Calculations with PBEsol in VASP gave the effective hole mass, mean nearest-neighbour distance and band gap of 10 crystals that contain magnesium. These values are collected in the table.

```
crystal      structure  hole mass (mₑ)  mean nearest-neighbour distance (Å)  band gap (eV)
MgFePbH6         F-43m            2.59                                 1.78           0.57
CaYbMg4Bi4        C2/m            0.10                                 2.97           0.49
MgCd3SeS3          R3m            0.37                                 2.50           1.35
Mg7ZnTeSeS6         Cm            0.53                                 2.45           1.50
Mg3SeS2           P31m            0.66                                 2.46           3.00
Mg5TeSe3S           Cm            0.67                                 2.63           1.54
MgTi2P2O10      P2_1/c            2.72                                 1.63           3.24
Mg2SiO4           Pnma            2.10                                 1.76           4.71
MgZn2S3           Imm2            0.45                                 2.34           2.43
MgZn5O6           P31m            0.58                                 1.97           1.09
```

Where the mean nearest-neighbour distance is larger, the effective hole mass is mostly smaller. Mg5TeSe3S is an exception. Its mean nearest-neighbour distance is larger than that of MgZn2S3, 2.63 Å against 2.34 Å. Yet its effective hole mass is larger, 0.67 mₑ against 0.45 mₑ. The mean nearest-neighbour distance is largest for CaYbMg4Bi4 and smallest for MgTi2P2O10. The values are 2.97 Å and 1.63 Å.